The table lists the densities of states near the Fermi level of 8 crystals of space group I4/m, calculated with LDA in Quantum ESPRESSO. The geometries come from a prior relaxation with PBE. The listed mean atomic mass derives from composition alone, not from the calculations. These results do not establish that every crystal listed can be made. Some exist only as computed structures.

```
crystal    mean atomic mass (u)  DOS within 0.2 eV of the Fermi level (states/eV per atom)
Sr2ZrNbO6                 45.54                                                       0.24
Sr2PdIrO6                 56.99                                                       0.65
Li4NbO4                   20.52                                                       0.03
Sr2CoIrO6                 52.24                                                       0.55
Li4MoO4                   20.86                                                       0.34
CrNi4                     57.35                                                       1.29
Sr2NbRuO6                 46.52                                                       0.41
Ni4Mo                     66.14                                                       1.06
```

The mean atomic mass is usually higher where the density of states near the Fermi level is higher. Exceptions exist. One is Li4MoO4, whose density of states near the Fermi level of 0.34 states/eV per atom is higher than the 0.24 states/eV per atom of Sr2ZrNbO6, while its mean atomic mass of 20.86 u is lower than the 45.54 u of Sr2ZrNbO6. Grouping the crystals by whether they contain niobium gives a mean density of states near the Fermi level of 0.23 states/eV per atom for the 3 that do and 0.78 states/eV per atom for the others.